The following table covers 8 point defects in crystals that contain selenium. Their maximum gap near the Fermi level and change in volume per atom are not measured values but results of PBE+D4 calculations that I carried out with CP2K.

```
crystal     crystal structure                                                              defect  max. gap near the Fermi level (eV)  change in volume (%)
Zn3Cd2SeS4                R3m                                          Br-doped, cell of 30 atoms                                0.50                  3.28
GaIn3Se4                 P3m1                                          Te-doped, cell of 32 atoms                                0.25                  1.40
Te4Se5                     P1                                                             6.25% I                                0.22                  1.18
Cd4SeS3                  P3m1                                                            6.25% In                                0.51                  1.13
Zn2TeSe                    Pm                                          Br-doped, cell of 24 atoms                                0.77                  1.04
Sr4Se3S                  R-3m                                           P-doped, cell of 32 atoms                                2.01                  0.60
Cd4TeSe2S                Pmm2                                                             12.5% P                                0.42                 -0.94
Se                     P3_121  As-doped, +3% biaxial strain in the (0001) plane, cell of 27 atoms                                0.22                 -1.10
```

Across this set, the change in volume per atom gives no reliable indication of the maximum gap near the Fermi level.